### Computed densities for crystals that contain calcium

The following table gives calculated densities for 8 crystals that contain calcium. The calculations used PBE and were carried out in CP2K 2026.2. The mean atomic mass in the table is not a calculated result. It follows directly from the formula.

```
crystal     structure  density (g/cm³)  mean atomic mass (u)
CaHfCu7Hg3         Pm            10.12                   105
CaPd2Ge2       I4/mmm             6.73                    80
CaNiPI            R3m             3.88                    64
CaGa2            R-3m             3.91                    60
SrCaOsH6        F-43m             5.18                    36
CaZrC4            P-1             3.74                    30
CaMg2N2         P-3m1             2.83                    23
CaB6            Pm-3m             2.43                    15
```

Sorting by density and by mean atomic mass gives broadly similar orders, since crystals with a higher density tend to have a higher mean atomic mass. A counterexample: SrCaOsH6 (density 5.18 g/cm³, mean atomic mass 36 u) and CaNiPI (density 3.88 g/cm³, mean atomic mass 64 u). The density of SrCaOsH6 is higher, yet its mean atomic mass is lower. Density equals mean atomic mass divided by volume per atom. The atoms of CaNiPI are heavier than those of SrCaOsH6, but they occupy 27.5 Å³ each against 11.5 Å³. The larger volume is enough to make CaNiPI the less dense crystal. The highest density in the table belongs to CaHfCu7Hg3, and the lowest density belongs to CaB6.